For this report I calculated the formation energy and band gap of 11 crystals of space group Cm that contain sulfur with LDA, using GPAW 26.7.0, and the results are collected in the table.

| crystal | formation energy (eV/atom) | band gap (eV) |
|---|---|---|
| MgZn2S3 | -1.0985 | 2.33 |
| Mg6Te3SeS2 | -1.1093 | 1.99 |
| Cs2Hg2Sb2SeS5 | -0.6087 | 1.07 |
| Cs2Hg2Sb2Se3S3 | -0.5765 | 0.93 |
| Ga4Se3S | -0.5897 | 0.92 |
| ZnPb2SeS2 | -0.5635 | 0.53 |
| ZnCd3TeSe2S | -0.5376 | 0.51 |
| Ge2Sb2Se3S2 | -0.2515 | 0.00 |
| Ge2Sb2SeS4 | -0.3012 | 0.00 |
| Hg6Te3SeS2 | -0.1910 | 0.00 |
| ZnHg2SeS2 | -0.4380 | 0.00 |

When I compared the band gap with the formation energy, a larger band gap was most of the time linked to a lower formation energy. I noticed at least one case that does not fit. With 2.33 eV, the band gap of MgZn2S3 is larger than the 1.99 eV of Mg6Te3SeS2, but the formation energy of MgZn2S3 is higher, at -1.0985 eV/atom against -1.1093 eV/atom.